Calculated minimum optical phonon frequency and elastic constant C33 for crystals of space group I-4m2

Here you find 16 crystals of space group I-4m2, each with its minimum optical phonon frequency and elastic constant C33. These numbers come from PET-OMat-S calculations run in UPET 0.3.1.

| crystal | min. optical phonon at Γ (cm⁻¹) | C33 (GPa) |
|---|---|---|
| Al2InSb2N | 30.16 | 71 |
| In2BP3 | 57.15 | 141 |
| LaCoAgSi2 | 113.09 | 155 |
| Si4GeC5 | 179.18 | 359 |
| TiMoC | 133.60 | 219 |
| Ge4Sn | 45.61 | 81 |
| Hg5TeSe2S2 | 15.75 | 50 |
| YCoAgB2 | 127.87 | 266 |
| Be4CdSe5 | 50.38 | 112 |
| CsFeNiAs2 | 61.60 | 52 |
| Al3BiSb2 | 50.91 | 69 |
| Al2InSb2As | 47.86 | 70 |
| Fe2CoNi | 182.39 | 189 |
| Hf4CN2 | 129.03 | 431 |
| Ga2InAsP2 | 67.17 | 98 |
| Ga2BAsP2 | 78.76 | 157 |

Crystals with a higher minimum optical phonon frequency mostly have a higher elastic constant C33 as well. An exception: CsFeNiAs2 has a minimum optical phonon frequency of 61.60 cm⁻¹ and Ge4Sn one of 45.61 cm⁻¹, so the minimum optical phonon frequency of CsFeNiAs2 is higher. Even so, the elastic constant C33 of CsFeNiAs2 (52 GPa) is lower than that of Ge4Sn (81 GPa). The tendency also breaks down for Fe2CoNi and Hf4CN2. Although Fe2CoNi has a higher minimum optical phonon frequency than Hf4CN2, 182.39 cm⁻¹ versus 129.03 cm⁻¹, its elastic constant C33 of 189 GPa is lower than the 431 GPa of Hf4CN2. Averaged over the 3 crystals that contain carbon, the minimum optical phonon frequency is 147.27 cm⁻¹. For the remaining crystals the mean is 71.44 cm⁻¹.